### Computed band gap and effective electron mass for crystals that contain strontium

We calculated the band gap and effective electron mass of 10 crystals that contain strontium with TASK, using GPAW 26.7.0, and collected the results in the table. The structures used here come from an earlier relaxation with PBEsol, a different method. You can get the mean atomic mass from the formula alone, without any calculation of the crystal.

| crystal | mean atomic mass (u) | band gap (eV) | electron mass (mₑ) |
|---|---|---|---|
| SrZrO3 (cubic perovskite) | 45 | 4.7 | 0.53 |
| Sr3ZrTi2O9 (P-3m1) | 40 | 3.1 | 0.70 |
| Sr2ZnN2 (I4/mmm) | 54 | 1.8 | 0.61 |
| BaSrHfTiO6 (Pmm2) | 55 | 3.5 | 0.78 |
| SrS (rock salt) | 60 | 3.9 | 0.42 |
| Sr2ZrHfO6 (P4/mmm) | 54 | 4.8 | 0.55 |
| BaSrZrPbO6 (F-43m) | 62 | 3.4 | 0.36 |
| SrTiO3 (cubic perovskite) | 37 | 2.7 | 0.64 |
| SrCdAsBr (Pmm2) | 89 | 0.8 | 0.30 |
| Sr2ZrPbO6 (Fm-3m) | 57 | 3.6 | 0.36 |

Among these crystals, SrCdAsBr has the smallest band gap (0.8 eV) and Sr2ZrHfO6 the largest (4.8 eV). Sorting by mean atomic mass does not sort the crystals by band gap in any clear way, so the two seem unrelated in this table.

For Sr2ZnN2 the mean atomic mass is 54 u and the band gap 1.8 eV. For BaSrHfTiO6 these are 55 u and 3.5 eV: nearly the same mean atomic mass, clearly different band gap. The 7 crystals that contain oxygen have a mean band gap of 3.7 eV, the others one of 2.2 eV.